# Calculated bulk modulus, volume per atom, Young's modulus and formation energy of crystals of space group R3 that contain sulfur

Below are 6 crystals of space group R3 that contain sulfur with their bulk modulus, volume per atom, Young's modulus and formation energy, all calculated with PET-MAD-S 1.6+D3(BJ) using UPET 0.3.1.

```
crystal    bulk modulus (GPa)  volume per atom (Å³)  Young's modulus (GPa)  formation energy (eV/atom)
Ca2ZrHfS6                  74                  23.3                   78.7                     -2.0889
Hg3SeS2                    53                  26.9                   33.6                     -0.2555
Sn3Se4S2                   38                  25.0                   51.0                     -0.4835
AlGaIn2S6                  93                  19.7                   88.4                     -0.9063
Zn2GeSnS6                  91                  18.8                   75.7                     -0.5390
ZrHfTiS6                   41                  21.3                   64.6                     -1.7870
```

Crystals with a higher Young's modulus mostly have a smaller volume per atom. Compare Ca2ZrHfS6 and Zn2GeSnS6: Ca2ZrHfS6 has the higher Young's modulus (78.7 GPa, 75.7 GPa), but the larger volume per atom (23.3 Å³, 18.8 Å³). Of these, Hg3SeS2 has the largest volume per atom (26.9 Å³) and Zn2GeSnS6 the smallest volume per atom (18.8 Å³).